## Values of density of states near the Fermi level and substitution energy for point defects in crystals that contain cobalt

This table gives calculated density of states near the Fermi level and substitution energy for 7 point defects in crystals that contain cobalt. The calculations used r2SCAN and were run in VASP.

| crystal | crystal structure | defect | DOS within 0.4 eV of the Fermi level (states/eV per atom) | substitution energy (eV) |
|---|---|---|---|---|
| Al6CoNi | P-6m2 | Fe-doped, cell of 32 atoms | 0.3 | -0.22 |
| MnCo2Ge | Heusler | Al-doped, cell of 32 atoms | 0.4 | -0.47 |
| Hf4Co7Ge6 | Im-3m | Zr-doped, cell of 34 atoms | 0.5 | -0.08 |
| Co9S8 | Fm-3m | Cu-doped, cell of 34 atoms | 0.5 | 1.15 |
| Zr4Co7Si6 | Im-3m | Hf-doped, cell of 34 atoms | 0.5 | -0.02 |
| CoWP | Pnma | Re-doped, cell of 24 atoms | 0.6 | 0.22 |
| TiCoSi | P-62m | Fe-doped, cell of 27 atoms | 0.6 | 0.52 |

Values of the substitution energy extend from 1.15 eV in the case of Cu-doped Co9S8 to -0.47 eV in the case of Al-doped MnCo2Ge. There is a general tendency for the substitution energy to be higher when the density of states near the Fermi level is higher. The tendency does not hold for Re-doped CoWP and Cu-doped Co9S8: Re-doped CoWP has the higher density of states near the Fermi level of the two, 0.6 states/eV per atom against 0.5 states/eV per atom, but its substitution energy, 0.22 eV, is lower than that of Cu-doped Co9S8, 1.15 eV. Defect energies here are for neutral defects, with atoms exchanged with the pure elements.